Calculated values of Fermi velocity and density of states near the Fermi level for crystals of space group P-6m2

This table collects calculated values of Fermi velocity and density of states near the Fermi level for 8 crystals of space group P-6m2. The calculations used LDA (VWN) as implemented in FLEUR MaX-R8.1. The calculations start from structures relaxed with another method, PBE. The mean atomic mass is not a result of the calculations. It follows directly from the formula.

| crystal | mean Fermi velocity (×10⁵ m/s) | mean atomic mass (u) | DOS within 0.2 eV of the Fermi level (states/eV per atom) |
|---|---|---|---|
| Zn2TeSe | 5.2 | 84.33 | 0.245 |
| Cd2TeSe | 3.9 | 107.85 | 0.183 |
| Co2NiCu | 3.0 | 60.03 | 0.985 |
| HfWN2 | 2.7 | 97.59 | 0.179 |
| NiCuPt2 | 2.7 | 128.10 | 1.398 |
| NiCuIr2 | 2.1 | 126.67 | 1.689 |
| CoNiPd | 2.0 | 74.68 | 1.365 |
| Fe2TeSe | 1.1 | 79.57 | 1.665 |

As a rule, a higher density of states near the Fermi level goes with a lower Fermi velocity, though the rule need not hold for every pair. Compare Zn2TeSe with HfWN2. The density of states near the Fermi level is 0.245 states/eV per atom for Zn2TeSe and 0.179 states/eV per atom for HfWN2. The Fermi velocity, however, is 5.2 ×10⁵ m/s for Zn2TeSe and 2.7 ×10⁵ m/s for HfWN2, so it is higher for Zn2TeSe. The density of states near the Fermi level ranges from 0.179 states/eV per atom for HfWN2 to 1.689 states/eV per atom for NiCuIr2.